This table gives calculated values of the minimum direct gap and effective hole mass for 16 crystals that contain germanium. The calculations were carried out with r2SCAN in GPAW. The mean atomic mass is not a result of the calculations. It follows directly from the chemical formula.

| crystal | mean atomic mass (u) | minimum direct gap (eV) | hole mass (mₑ) |
|---|---|---|---|
| Si4Ge5Sn (I-4) | 59.42 | 1.47 | 0.14 |
| CsGeI3 (R3m) | 117.25 | 1.07 | 0.17 |
| Si5Ge (Pmma) | 35.51 | 0.89 | 0.20 |
| Zn2Ge2AsP3 (C2) | 55.48 | 1.52 | 0.21 |
| Ge6Te5Se (Cm) | 96.06 | 0.82 | 0.21 |
| Si14GeSn (P-42m) | 36.53 | 0.51 | 0.22 |
| Si8Ge7C (C2) | 46.57 | 0.65 | 0.22 |
| SiGeSn4O8 (P3m1) | 50.25 | 1.67 | 0.93 |
| HfGeO4 (R-3m) | 52.52 | 2.44 | 0.95 |
| SiGe3O8 (Cmmm) | 31.16 | 3.06 | 1.30 |
| Zr2SiGeO8 (I-4) | 34.26 | 4.83 | 1.56 |
| TiGeSn2O8 (Cmm2) | 40.49 | 2.61 | 1.57 |
| GeSn3O8 (Pmmm) | 46.40 | 1.53 | 1.57 |
| TiSi2GeO8 (P3m1) | 25.39 | 5.10 | 1.87 |
| KGe2Br5 (I4/mcm) | 72.98 | 2.44 | 2.10 |
| SiGePbO6 (P2) | 44.88 | 2.24 | 2.87 |

In general, the minimum direct gap is larger where the effective hole mass is larger, with some exceptions. A case that does not fit is that of Si14GeSn and Si4Ge5Sn. The effective hole mass is 0.22 mₑ for Si14GeSn and 0.14 mₑ for Si4Ge5Sn, and the minimum direct gap is 0.51 eV and 1.47 eV, so the crystal with the larger effective hole mass here has the smaller minimum direct gap. SiGePbO6 also departs from the tendency. Its effective hole mass of 2.87 mₑ is larger than the 1.56 mₑ of Zr2SiGeO8, yet its minimum direct gap, 2.24 eV, is smaller than that of Zr2SiGeO8, which is 4.83 eV. A similar effective hole mass does not guarantee a similar minimum direct gap. For Zr2SiGeO8 the two values are 1.56 mₑ and 4.83 eV, and for TiGeSn2O8 they are 1.57 mₑ and 2.61 eV.